The table covers 8 films that contain zinc. Their surface energy and mean nearest-neighbour distance were not measured but calculated, using PET-MAD-S 1.6 as implemented in UPET 0.3.1.

```
crystal           crystal structure    film  surface energy (J/m²)  mean nearest-neighbour distance (Å)
ZnIrRuSn(110)                  P4mm   4.4 Å                    1.4                               2.5987
Ca4ZnO5(110)                   I4/m  15.9 Å                    1.3                               2.2061
BaZnAsF(100)                 P4/nmm   8.4 Å                    0.7                               2.5091
ZnGa2S4(101)                  I-42m  18.6 Å                    0.6                               2.2602
CaZnCdSb2(11-20)               P3m1   9.1 Å                    0.6                               2.8156
CdZnS2(11-20)                  P3m1   5.9 Å                    0.4                               2.3317
CaZnBiF(100)                 P4/nmm   4.2 Å                    0.4                               2.4108
Zn2Cd3TeSe4(010)                 Cm   8.6 Å                    0.4                               2.5124
```

At the two ends of the range of mean nearest-neighbour distance stood CaZnCdSb2(11-20) with 2.8156 Å and Ca4ZnO5(110) with 2.2061 Å. Across these crystals, the mean nearest-neighbour distance and the surface energy varied without any clear relation to each other.